# Results for manganese-doped crystals that contain sulfur: gap between filled and empty levels and maximum atomic spin moment

For 10 manganese-doped crystals that contain sulfur, the gap between filled and empty levels and maximum atomic spin moment were calculated with PBE using VASP 6.6.1 and are given below.

| crystal | crystal structure | defect | gap between filled and empty levels (eV) | max. spin moment of an atom (μB) |
|---|---|---|---|---|
| CuAgS | Cmcm | Mn-doped, +1.5% biaxial strain in the (001) plane, cell of 24 atoms | 0.295 | 3.7 |
| MgCdS2 | P3m1 | Mn-doped, cell of 36 atoms | 1.514 | 4.2 |
| CdS | wurtzite | Mn-doped, cell of 36 atoms | 0.848 | 4.2 |
| Cd3SeS2 | P3m1 | Mn-doped, cell of 36 atoms | 0.258 | 4.2 |
| ZnCd2S3 | P3m1 | Mn-doped, cell of 24 atoms | 0.964 | 4.3 |
| Rh2S3 | R-3c | Mn-doped, cell of 30 atoms | 0.000 | 2.2 |
| Ga2NiS4 | – | Mn-doped, sheet, cell of 28 atoms | 0.000 | 4.1 |
| Cr4AlCuS8 | F-43m | Mn-doped, cell of 28 atoms | 0.000 | 2.9 |
| FeS2 | Pa-3 | Mn-doped, cell of 24 atoms | 0.274 | 1.1 |
| Mg2ZnCdS4 | I-42m | Mn-doped, +1.2% biaxial strain in the (001) plane, cell of 32 atoms | 1.623 | 4.2 |

For the 5 crystals that contain cadmium, the gap between filled and empty levels averages 1.041 eV, compared with 0.114 eV for the rest. A larger gap between filled and empty levels mostly goes with a larger maximum atomic spin moment. Mn-doped FeS2 departs from this trend: its gap between filled and empty levels of 0.274 eV exceeds the 0.000 eV of Mn-doped Ga2NiS4, yet its maximum atomic spin moment of 1.1 μB is smaller than the 4.1 μB of Mn-doped Ga2NiS4.